**Change in volume per atom, substitution energy and distance to the site's neighbours for a set of point defects in crystals that contain tantalum**

The table below lists the change in volume per atom, substitution energy and distance to the site's neighbours of 12 point defects in crystals that contain tantalum, calculated with PET-OMat-S in UPET.

```json
[
  {"crystal": "TaCo4Ir", "crystal structure": "F-43m", "defect": "Fe-doped, cell of 24 atoms", "change in volume (%)": 0.24, "substitution energy (eV)": -0.07, "mean distance to neighbours (Å)": 2.352},
  {"crystal": "Ta3Nb", "crystal structure": "Fm-3m", "defect": "Ti-doped, cell of 32 atoms", "change in volume (%)": -0.19, "substitution energy (eV)": 0.14, "mean distance to neighbours (Å)": 2.872},
  {"crystal": "TaCo6Mo", "crystal structure": "P4/mmm", "defect": "Nb-doped, cell of 32 atoms", "change in volume (%)": 0.66, "substitution energy (eV)": -0.53, "mean distance to neighbours (Å)": 2.568},
  {"crystal": "Ti2TaNbRu4", "crystal structure": "R-3m", "defect": "W-doped, cell of 32 atoms", "change in volume (%)": -0.42, "substitution energy (eV)": 1.01, "mean distance to neighbours (Å)": 2.727},
  {"crystal": "TiTa2NbC4", "crystal structure": "R3m", "defect": "Hf-doped, cell of 32 atoms", "change in volume (%)": 1.29, "substitution energy (eV)": -0.11, "mean distance to neighbours (Å)": 2.259},
  {"crystal": "YTaO4", "crystal structure": "C2/c", "defect": "Hf-doped, cell of 24 atoms", "change in volume (%)": -3.20, "substitution energy (eV)": 1.68, "mean distance to neighbours (Å)": 2.241},
  {"crystal": "TiTaC2", "crystal structure": "R-3m", "defect": "Nb-doped, cell of 28 atoms", "change in volume (%)": 0.09, "substitution energy (eV)": 0.33, "mean distance to neighbours (Å)": 2.235},
  {"crystal": "TiTaAl6", "crystal structure": "P4/mmm", "defect": "Si-doped, cell of 32 atoms", "change in volume (%)": -0.70, "substitution energy (eV)": 0.15, "mean distance to neighbours (Å)": 2.814},
  {"crystal": "MgTaZnRe", "crystal structure": "F-43m", "defect": "Cr-doped, cell of 32 atoms", "change in volume (%)": -0.11, "substitution energy (eV)": 1.01, "mean distance to neighbours (Å)": 2.771},
  {"crystal": "TaWMoN3", "crystal structure": "R3", "defect": "Nb-doped, +0.75% biaxial strain in the (0001) plane, cell of 24 atoms", "change in volume (%)": 0.13, "substitution energy (eV)": -1.91, "mean distance to neighbours (Å)": 2.243},
  {"crystal": "TiTaCN", "crystal structure": "R3m", "defect": "Nb-doped, cell of 28 atoms", "change in volume (%)": 0.09, "substitution energy (eV)": 0.20, "mean distance to neighbours (Å)": 2.235},
  {"crystal": "TaW", "crystal structure": "P2/m", "defect": "V-doped, cell of 32 atoms", "change in volume (%)": -0.80, "substitution energy (eV)": 0.07, "mean distance to neighbours (Å)": 2.758}
]
```

Crystals with a higher substitution energy mostly have a smaller change in volume per atom. Nb-doped TiTaC2 goes against this trend. Its substitution energy is higher than that of V-doped TaW, 0.33 eV against 0.07 eV. Yet its change in volume per atom is larger, 0.09 % against -0.80 %. Hf-doped YTaO4 shows the highest substitution energy in the table (1.68 eV), while the lowest belongs to Nb-doped TaWMoN3 (-1.91 eV).

These are neutral defects, and the energies assume that atoms are exchanged with the pure elements.